# Bismuth-doped crystals that contain oxygen, calculated maximum atomic spin moment and gap between filled and empty levels

For 7 bismuth-doped crystals that contain oxygen we calculated the maximum atomic spin moment and gap between filled and empty levels with WC in SIESTA 5.4.2. The values are set out in the following table. All structures were first relaxed at the r2SCAN level.

\begin{tabular}{lrrrr}
\hline
crystal & crystal structure & defect & max. spin moment of an atom (μB) & gap between filled and empty levels (eV) \\
\hline
Si2GeO6 & C2 & Bi-doped, cell of 36 atoms & 0.331 & 0.432 \\
Mg2SiO4 & P-3m1 & Bi-doped, cell of 42 atoms & 0.264 & 0.381 \\
La2MgGeO6 & R-3 & Bi-doped, cell of 70 atoms & 0.204 & 0.297 \\
Ag2SO3 & P2\_1/c & Bi-doped, cell of 48 atoms & 0.136 & 0.000 \\
Cd2SiGeO6 & R3 & Bi-doped, cell of 40 atoms & 0.147 & 0.000 \\
Sr2SnO4 & Cmce & Bi-doped, cell of 28 atoms & 0.189 & 0.000 \\
Si3SnO8 & Immm & Bi-doped, cell of 48 atoms & 0.217 & 0.000 \\
\hline
\end{tabular}

On the whole, crystals with a larger gap between filled and empty levels also have a larger maximum atomic spin moment. Bi-doped La2MgGeO6 and Bi-doped Si3SnO8 are an exception: the gap between filled and empty levels of Bi-doped La2MgGeO6 is larger (0.297 eV against 0.000 eV), but its maximum atomic spin moment of 0.204 μB is smaller than that of Bi-doped Si3SnO8 (0.217 μB).